# Volume per atom and density across crystals of two elements

For 12 crystals of two elements, volume per atom and density were calculated with PBE, using the unnamed code. The results are tabulated below. Unlike the other columns, mean atomic mass is fixed by the formula.

```
crystal	structure	volume per atom (Å³)	density (g/cm³)	mean atomic mass (u)
CaB6	P-1	12.8	1.9	15.0
AlH2	P4/mmm	8.2	1.9	9.7
AlO2	Cmcm	8.9	3.7	19.7
Al2Co	P6/mmm	15.8	3.9	37.6
InP2	R-3m	23.4	4.2	58.9
Zr2Br	antifluorite	22.8	6.4	87.5
Cd2As	antifluorite	25.5	6.5	99.9
AgB	P6/mmm	14.7	6.7	59.3
Hf4Cl3	P4/mmm	27.9	7.0	117.2
TaC5	I4/mmm	9.2	7.3	40.2
NbAs	R-3m	18.4	7.6	83.9
BaPb4	P6/mmm	38.5	8.3	193.2
```

Of all entries, BaPb4 shows the largest volume per atom (38.5 Å³) and AlH2 the smallest (8.2 Å³). The table shows a tendency for mean atomic mass to follow volume per atom. Crystals with a larger volume per atom mostly have a higher mean atomic mass. The tendency does not hold for InP2 and NbAs. Despite a larger volume per atom (23.4 Å³ against 18.4 Å³), InP2 has a lower mean atomic mass, 58.9 u against 83.9 u. Mean volume per atom: 11.0 Å³ for the 3 crystals that contain aluminium, 21.5 Å³ for the rest.